Summary of minimum direct gaps for crystals of three elements

For 19 crystals of three elements, the minimum direct gaps were calculated with optB88-vdW in VASP. The results are given in the following table. Prior to these calculations, all structures were relaxed with PBEsol. The mean atomic mass listed in the table is obtained from the formula and not from the calculations.

| crystal | minimum direct gap (eV) | mean atomic mass (u) |
|---|---|---|
| ScAl2N3 (I-4m2) | 2.57 | 23.49 |
| Al3GaO6 (R-3) | 4.90 | 24.67 |
| Sc3AlN4 (R-3m) | 1.53 | 27.23 |
| MgZnO2 (R-3m) | 3.11 | 30.42 |
| TiZnO3 (R-3c) | 2.49 | 32.25 |
| CuScO2 (P6_3/mmc) | 2.44 | 35.12 |
| NbO2F (Amm2) | 2.29 | 35.98 |
| Al5InP6 (Pmm2) | 1.48 | 36.30 |
| ScInO3 (R3c) | 2.94 | 41.55 |
| ScInN2 (C2/m) | 1.50 | 46.95 |
| HfTiO4 (P2_12_12_1) | 2.60 | 48.39 |
| TaNbO5 (C2/m) | 1.89 | 50.55 |
| GaAgO2 (P6_3/mmc) | 1.93 | 52.40 |
| CdSnO3 (R-3) | 1.31 | 55.82 |
| TiHgO3 (R-3c) | 1.52 | 59.29 |
| Ce2HfO6 (P-3m1) | 1.70 | 61.64 |
| Lu2Pb2O7 (C2/m) | 1.20 | 79.67 |
| Cd3SeS2 (P3m1) | 0.70 | 80.05 |
| Al5In3Sb8 (Cm) | 0.66 | 90.84 |

Of the crystals in the table, Al3GaO6 has the largest minimum direct gap, at 4.90 eV, and Al5In3Sb8 has the smallest, at 0.66 eV. In general, crystals with a larger minimum direct gap have a lower mean atomic mass, although the relation is not strict. One exception is HfTiO4, compared with Sc3AlN4. Although the minimum direct gap of HfTiO4 is larger (2.60 eV against 1.53 eV), its mean atomic mass (48.39 u) is higher than that of Sc3AlN4 (27.23 u). The minimum direct gap is nearly the same for Sc3AlN4 and TiHgO3 (1.53 eV and 1.52 eV), but their mean atomic masses differ clearly, at 27.23 u and 59.29 u.